This brief covers 9 crystals that contain silicon. Their density and mean nearest-neighbour distance were calculated with RPBE, run in VASP. Mean atomic masses are taken from the formulae, not from the calculations.

```
crystal	structure	mean atomic mass (u)	density (g/cm³)	mean nearest-neighbour distance (Å)
SiC	P6_3mc	20	3.1	1.9025
Si11Sn	Cm	36	2.7	2.3901
ZrTiSi2	Pmmn	49	4.8	2.6417
Ni2SiGe	Pmn2_1	55	6.8	2.3401
ZrTi2VSi2Ge2	Pmm2	55	5.6	2.5977
Ni4PtSi3	R3	64	8.6	2.3256
SiGe2Sn	R3m	73	4.5	2.5165
WMoSi	half-Heusler	103	9.4	2.6028
HfSi	Cmmm	103	9.5	2.7322
```

Where the density is higher, the mean atomic mass is mostly higher too. Ni2SiGe and SiGe2Sn run against this: Ni2SiGe has the higher density (6.8 g/cm³ against 4.5 g/cm³), yet its mean atomic mass is lower, 55 u against 73 u.

Although the atoms of SiGe2Sn are heavier, each occupies 26.658 Å³, against 13.276 Å³ in Ni2SiGe. Since density is mean atomic mass divided by volume per atom, that makes SiGe2Sn the less dense. HfSi has the highest density (9.5 g/cm³), while Si11Sn has the lowest density (2.7 g/cm³).